Worked example: mean nearest-neighbour distance and surface energy of films that contain platinum

The mean nearest-neighbour distance and surface energy of 11 films that contain platinum were calculated with PET-OMat-S in UPET, and the results are collected in the following table.

```
crystal          crystal structure    film  mean nearest-neighbour distance (Å)  surface energy (J/m²)
PtO(101)                  P4_2/mmc  10.7 Å                                2.025                   0.83
PtGe2(010)                    Pnnm  15.7 Å                                2.527                   0.91
AlPt(110)                CsCl type   6.5 Å                                2.625                   0.95
Pt2Si(10-10)                 P-62m  22.5 Å                                2.423                   1.36
NiPtSi2(100)                Pmn2_1   5.2 Å                                2.313                   1.46
PdPtSi(10-10)                P-62m  22.4 Å                                2.437                   1.50
ZrPtGe(110)           half-Heusler   4.3 Å                                2.586                   1.65
PtIrSi2(010)                Pmc2_1  18.1 Å                                2.391                   2.05
CoNi2Pt3(110)               P4/mmm   3.8 Å                                2.532                   2.10
HfPtSi(010)                   Pnma   7.8 Å                                2.528                   2.13
Ti2NiPtSi2(100)             Pmn2_1   5.6 Å                                2.403                   2.22
```

The mean nearest-neighbour distance does not follow the surface energy in any obvious way here. Of all the crystals in the table, AlPt(110) has the largest mean nearest-neighbour distance, 2.625 Å, and PtO(101) the smallest, 2.025 Å.